Using VASP with PBE, I obtained band gap and mean nearest-neighbour distance for 10 sheets that contain boron. These are listed in the table.

```
crystal  band gap (eV)  mean nearest-neighbour distance (Å)
GeBTe            0.000                                2.165
BSb              0.323                                2.158
BTeCl            2.348                                1.974
BAs              0.754                                1.958
BP               0.907                                1.855
B2SeC            0.601                                1.746
B4SeC2S          0.896                                1.723
B2CS             1.428                                1.708
Al2BN3           3.228                                1.583
AlB3N4           4.074                                1.501
```

Sorting by mean nearest-neighbour distance shows a tendency: the crystals with a larger mean nearest-neighbour distance mostly have a smaller band gap. An exception is BTeCl: its mean nearest-neighbour distance (1.974 Å) is larger than that of B2SeC (1.746 Å), yet its band gap (2.348 eV) is larger than that of B2SeC (0.601 eV). The largest value of mean nearest-neighbour distance in this set, 2.165 Å, is that of GeBTe. The smallest, 1.501 Å, is that of AlB3N4.